# Maximum shift of a host atom and gap between filled and empty levels of point defects in crystals that contain hafnium

The following table gives calculated values for the maximum shift of a host atom and gap between filled and empty levels of 7 point defects in crystals that contain hafnium. All values come from PBE calculations performed in Quantum ESPRESSO.

| crystal | crystal structure | defect | max. shift of a host atom (Å) | gap between filled and empty levels (eV) |
|---|---|---|---|---|
| ZrHf3O8 | P2/m | Zr-on-Hf antisite (site 2 of 2), cell of 24 atoms | 0.01 | 3.70 |
| ZrHfO4 | I4_1/a | Hf interstitial, cell of 25 atoms | 2.50 | 0.68 |
| ZrHfGe2O8 | I-4 | Li interstitial, cell of 25 atoms | 0.18 | 0.00 |
| HfO2 | P4_2/nmc | Hf vacancy, +1% biaxial strain in the (001) plane, cell of 23 atoms | 0.20 | 0.26 |
| BaHfS3 | cubic perovskite | Hf vacancy, cell of 39 atoms | 0.25 | 0.00 |
| Hf2TiVO8 | P2/m | V-on-Hf antisite, cell of 24 atoms | 0.20 | 0.05 |
| HfSiGe2O8 | P2 | Ge vacancy (site 1 of 2), cell of 23 atoms | 0.36 | 0.00 |

A mean gap between filled and empty levels of 1.46 eV is found for the 3 entries that contain zirconium, against 0.08 eV for the rest of the table. Within this set, the maximum shift of a host atom does not follow the gap between filled and empty levels in any recognizable way.